Calculated maximum shift of a host atom and defect formation energy across point defects in crystals that contain potassium

For 10 point defects in crystals that contain potassium, we calculated maximum shift of a host atom and defect formation energy with PET-OMAD-S as implemented in UPET, and the results are collected below.

```json
[
  {"crystal": "KTiO3", "crystal structure": "P4mm", "defect": "H interstitial, cell of 31 atoms", "max. shift of a host atom (Å)": 0.504, "defect formation energy (eV)": -2.43},
  {"crystal": "K2Mg3Ga3", "crystal structure": "R3m", "defect": "Mg vacancy (next to 4 Ga and 4 K), cell of 31 atoms", "max. shift of a host atom (Å)": 0.666, "defect formation energy (eV)": -1.21},
  {"crystal": "K2Ga3", "crystal structure": "I4/mmm", "defect": "K vacancy (16-fold site), cell of 29 atoms", "max. shift of a host atom (Å)": 0.565, "defect formation energy (eV)": 0.46},
  {"crystal": "K", "crystal structure": "bcc", "defect": "K interstitial, cell of 33 atoms", "max. shift of a host atom (Å)": 1.812, "defect formation energy (eV)": 0.50},
  {"crystal": "KLaAl8", "crystal structure": "C2/m", "defect": "Al vacancy (site 3 of 4), cell of 29 atoms", "max. shift of a host atom (Å)": 0.368, "defect formation energy (eV)": 0.61},
  {"crystal": "KZnBi", "crystal structure": "P4/nmm", "defect": "Zn-on-Bi antisite, cell of 24 atoms", "max. shift of a host atom (Å)": 0.241, "defect formation energy (eV)": 1.44},
  {"crystal": "KSc3VP4", "crystal structure": "P-43m", "defect": "K vacancy, cell of 35 atoms", "max. shift of a host atom (Å)": 0.086, "defect formation energy (eV)": 1.98},
  {"crystal": "KCdCl3", "crystal structure": "cubic perovskite", "defect": "Cl vacancy, cell of 39 atoms", "max. shift of a host atom (Å)": 0.410, "defect formation energy (eV)": 2.00},
  {"crystal": "KCu4Se3", "crystal structure": "P4/mmm", "defect": "K vacancy, cell of 31 atoms", "max. shift of a host atom (Å)": 0.032, "defect formation energy (eV)": 2.10},
  {"crystal": "K2HfSb2S6", "crystal structure": "P-3", "defect": "Sb interstitial, cell of 34 atoms", "max. shift of a host atom (Å)": 0.235, "defect formation energy (eV)": 2.37}
]
```

Of all entries, the K interstitial in K has the largest maximum shift of a host atom, at 1.812 Å, and the K vacancy in KCu4Se3 the smallest, at 0.032 Å. If you compare crystals two at a time, the one with the higher defect formation energy mostly has the smaller maximum shift of a host atom. Look at the K interstitial in K and the H interstitial in KTiO3 to see that the rule is not strict: the K interstitial in K has a higher defect formation energy (0.50 eV against -2.43 eV), but a larger maximum shift of a host atom (1.812 Å against 0.504 Å). The Zn-on-Bi antisite in KZnBi and the Cl vacancy in KCdCl3 form one more exception. Although the Cl vacancy in KCdCl3 has the higher defect formation energy (2.00 eV, compared with 1.44 eV for the Zn-on-Bi antisite in KZnBi), the maximum shift of a host atom of the Cl vacancy in KCdCl3 is larger, at 0.410 Å against 0.241 Å. Defect energies here are for neutral defects, with atoms taken from or given to the pure elements.